# Computed mean nearest-neighbour distance, Young's modulus and minimum optical phonon frequency for crystals of space group Cm

Here are 17 crystals of space group Cm. We calculated their mean nearest-neighbour distance, Young's modulus and minimum optical phonon frequency with SevenNet-0, using SevenNet 0.13.0. Don't count the mean atomic mass as a result. It comes from the formula alone.

| crystal | mean nearest-neighbour distance (Å) | Young's modulus (GPa) | mean atomic mass (u) | min. optical phonon at Γ (cm⁻¹) |
|---|---|---|---|---|
| In4AsP3 | 2.5825 | 67 | 78 | 58 |
| ScAlGaInSe6 | 2.5448 | 31 | 73 | 46 |
| Al2CuPt | 2.5371 | 78 | 78 | 95 |
| Ga2In2SbP3 | 2.4992 | 52 | 73 | 36 |
| Al5Cu4Ag | 2.4895 | 62 | 50 | 63 |
| Ga4InSb2P3 | 2.4585 | 53 | 73 | 46 |
| Si7Ge4Pb | 2.4163 | 64 | 58 | 39 |
| Y3Sc2InN6 | 2.3306 | 213 | 46 | 112 |
| Ta5CrSi3C3 | 2.2553 | 172 | 90 | 74 |
| Ga7As2P3N2 | 2.2295 | 69 | 54 | 61 |
| Hf2Ti3NbN6 | 2.1522 | 272 | 56 | 84 |
| ZnIn4SnN6 | 2.1065 | 135 | 61 | 84 |
| ZnIn4GeN6 | 2.0162 | 141 | 57 | 89 |
| MgCo3O4 | 1.9878 | 69 | 33 | 89 |
| LuScTa2O8 | 1.9811 | 126 | 59 | 71 |
| ZnIn4SiN6 | 1.9670 | 147 | 53 | 93 |
| YAlGa2O6 | 1.9097 | 115 | 35 | 79 |

Now compare the Young's modulus with the minimum optical phonon frequency. A higher Young's modulus mostly comes with a higher minimum optical phonon frequency. Here's an exception. The Young's modulus of Ta5CrSi3C3, 172 GPa, is higher than the 78 GPa of Al2CuPt. Even so, the minimum optical phonon frequency of Ta5CrSi3C3 is lower: 74 cm⁻¹, where Al2CuPt has 95 cm⁻¹. One more case is LuScTa2O8 against MgCo3O4. The Young's modulus goes 126 GPa for LuScTa2O8 and 69 GPa for MgCo3O4. The minimum optical phonon frequency goes 71 cm⁻¹ for LuScTa2O8 and 89 cm⁻¹ for MgCo3O4. So LuScTa2O8 has the higher Young's modulus, but its minimum optical phonon frequency is lower. Here's a series where just one element moves down its group: ZnIn4SiN6 93 cm⁻¹, ZnIn4GeN6 89 cm⁻¹, ZnIn4SnN6 84 cm⁻¹. Each step lowers the minimum optical phonon frequency.